## Comparing point defects in crystals that contain sulfur by distance to the site's neighbours and change in volume per atom

Using MACE and MACE-MPA-0+D3(BJ), we calculated the distance to the site's neighbours and change in volume per atom for 19 point defects in crystals that contain sulfur, and the table shows the results.

```
crystal    crystal structure                                                               defect  mean distance to neighbours (Å)  change in volume (%)
WS2                 P6_3/mmc                                           La-doped, cell of 24 atoms                             2.69                  5.37
MoS2                P6_3/mmc                                           Sb-doped, cell of 24 atoms                             2.53                  2.77
Al4TeSe2S               P3m1                                           Sb-doped, cell of 32 atoms                             2.62                  1.03
ZnS                   Cmc2_1                      25% As, −1% biaxial strain in the (10-10) plane                             2.41                  0.88
ZrHfSe3S3                 Pm                                            O-doped, cell of 32 atoms                             2.54                  0.81
BaYCuS3                 Cmcm                                           Zn-doped, cell of 36 atoms                             2.35                  0.13
MoSeS                   P3m1                                                                25% V                             2.37                 -0.04
ZrSeS                   P3m1                                           As-doped, cell of 27 atoms                             2.73                 -0.16
Zn4SeS3                P-43m                                           Ga-doped, cell of 32 atoms                             2.34                 -0.42
ZrHfTi2S8               P2/m                                                             6.25% As                             2.66                 -0.52
WMoSeS3                 P3m1                                                              8.33% P                             2.41                 -0.55
BiSBr                   Pnma                                                             12.5% Te                             3.10                 -0.56
GaInS2                 P-6m2                                           Cd-doped, cell of 32 atoms                             2.59                 -0.83
Hf2SeS3                 P3m1                                           In-doped, cell of 24 atoms                             2.62                 -1.06
ZrTiS4                 P-3m1                                           As-doped, cell of 24 atoms                             2.75                 -1.09
GaIn3Se3S               P3m1                     16.7% Sn, −2% biaxial strain in the (0001) plane                             2.81                 -1.40
PtS2               CdI2 type  P-doped, −0.8% biaxial strain in the (0001) plane, cell of 27 atoms                             2.37                 -1.93
NaYS2                   R-3m                                                               25% Cd                             2.79                 -2.83
BeCdSeS                  R3m                                            N-doped, cell of 28 atoms                             1.57                 -2.92
```

Of all the crystals here, La-doped WS2 has the largest change in volume per atom (5.37 %) and N-doped BeCdSeS the smallest (-2.92 %). In this table, distance to the site's neighbours and change in volume per atom show no clear connection. With 2.69 Å and 2.73 Å, La-doped WS2 and As-doped ZrSeS are almost twins in distance to the site's neighbours. Their change in volume per atom is another matter: 5.37 % for La-doped WS2, -0.16 % for As-doped ZrSeS.